Listed below are the defect formation energy and maximum gap near the Fermi level of 16 sulfur interstitials. All values are calculated, with PBE as the method and GPAW as the program.

\begin{tabular}{lrrrr}
\hline
crystal & crystal structure & defect & defect formation energy (eV) & max. gap near the Fermi level (eV) \\
\hline
Li2S & Immm & S interstitial, +3.6\% biaxial strain in the (110) plane, cell of 25 atoms & 5.6 & 2.158 \\
NaLuS2 & R-3m & S interstitial, cell of 29 atoms & 1.8 & 2.276 \\
CdS & I-4m2 & S interstitial, −0.5\% biaxial strain in the (001) plane, cell of 33 atoms & 1.5 & 0.651 \\
CdZnS2 & P6\_3mc & S interstitial, cell of 33 atoms & 1.6 & 0.867 \\
Sn2TeS3 & Ima2 & S interstitial, cell of 25 atoms & 0.5 & 0.227 \\
Au2S & Pn-3m & S interstitial, cell of 25 atoms & 2.4 & 0.539 \\
GaInCu2S4 & I-4 & S interstitial, cell of 33 atoms & 2.0 & 0.400 \\
TaCu3S4 & P-43m & S interstitial, cell of 33 atoms & 1.4 & 1.426 \\
CoSbS & P2\_13 & S interstitial, cell of 25 atoms & 3.5 & 0.208 \\
Sn2SeS3 & Ima2 & S interstitial, cell of 25 atoms & 1.1 & 0.229 \\
Zn3Se2S & P3m1 & S interstitial, cell of 25 atoms & 2.0 & 1.024 \\
Ge3TeSeS & Cm & S interstitial, −1.5\% biaxial strain in the (11-20) plane, cell of 25 atoms & 1.7 & 0.291 \\
KLuS2 & R-3m & S interstitial, cell of 29 atoms & 1.6 & 2.422 \\
RbLuS2 & R-3m & S interstitial, cell of 29 atoms & 1.5 & 2.422 \\
Zn4TeSe2S & P3m1 & S interstitial, cell of 33 atoms & 1.4 & 0.457 \\
Zn2TeS & R3m & S interstitial, cell of 29 atoms & 1.0 & 0.737 \\
\hline
\end{tabular}

Within this set of crystals, the maximum gap near the Fermi level gives no reliable indication of the defect formation energy. Averaged over the 3 crystals that contain lutetium, the maximum gap near the Fermi level is 2.373 eV. For the remaining crystals the mean is 0.709 eV.

Each defect is taken to be neutral, and its energy refers to exchange of atoms with the pure elements.